## Calculated values: volume per atom, minimum direct gap and density of crystals that contain oxygen

For 18 crystals that contain oxygen, the table gives the volume per atom, minimum direct gap and density as calculated with PBE+D3 in SIESTA. The mean atomic mass follows from the formula and is not a calculated result.

```
crystal             volume per atom (Å³)  mean atomic mass (u)  minimum direct gap (eV)  density (g/cm³)
LiNO3 (R-3c)                        9.58                 13.79                    3.223            2.390
RbNaH2O2 (Pm)                      16.05                 23.75                    2.559            2.457
RbClO3 (R3m)                       17.16                 33.78                    4.684            3.269
MgO (rock salt)                     9.53                 20.15                    4.521            3.512
Ba2H3NO6 (P-62m)                   13.35                 32.31                    2.514            4.019
Mg2SnO4 (Imma)                     12.08                 33.05                    2.299            4.542
Ba3In2Se3O3 (Imm2)                 25.70                 84.23                    0.356            5.441
MgSnO3 (Pnma)                      11.52                 38.20                    1.682            5.505
SrCaSn2O6 (Fm-3m)                  13.77                 46.11                    0.796            5.561
ZnO (zinc blende)                  12.15                 40.69                    0.885            5.562
GeO2 (P4_2/mnm)                     9.90                 34.88                    0.705            5.852
GaCuO2 (P6_3/mmc)                  11.23                 41.32                    1.498            6.111
InCuO2 (R-3m)                      14.26                 52.59                    0.519            6.122
CdSnO2 (P4mm)                      17.35                 65.78                    1.339            6.295
KBiO2 (R-3m)                       17.86                 70.02                    1.649            6.511
CdSnO3 (R32)                       13.48                 55.82                    0.389            6.878
CdSnO3 (Pnma)                      12.70                 55.82                    0.555            7.301
Ag3SbO3 (R3c)                      15.28                 70.48                    1.966            7.661
```

In the table, the largest minimum direct gap belongs to RbClO3 (4.684 eV) and the smallest minimum direct gap to Ba3In2Se3O3 (0.356 eV). A larger minimum direct gap mostly goes with a lower mean atomic mass.

One exception is Ag3SbO3, whose minimum direct gap (1.966 eV) is larger than that of GeO2 (0.705 eV) while its mean atomic mass (70.48 u) is higher than that of GeO2 (34.88 u). Likewise, KBiO2 has a larger minimum direct gap than SrCaSn2O6 (1.649 eV vs. 0.796 eV) but a higher mean atomic mass (70.02 u vs. 46.11 u). The 3 crystals that contain magnesium have a mean minimum direct gap of 2.834 eV, the others one of 1.576 eV. The calculations leave open whether all of these crystals can be made, and some of them exist only on paper.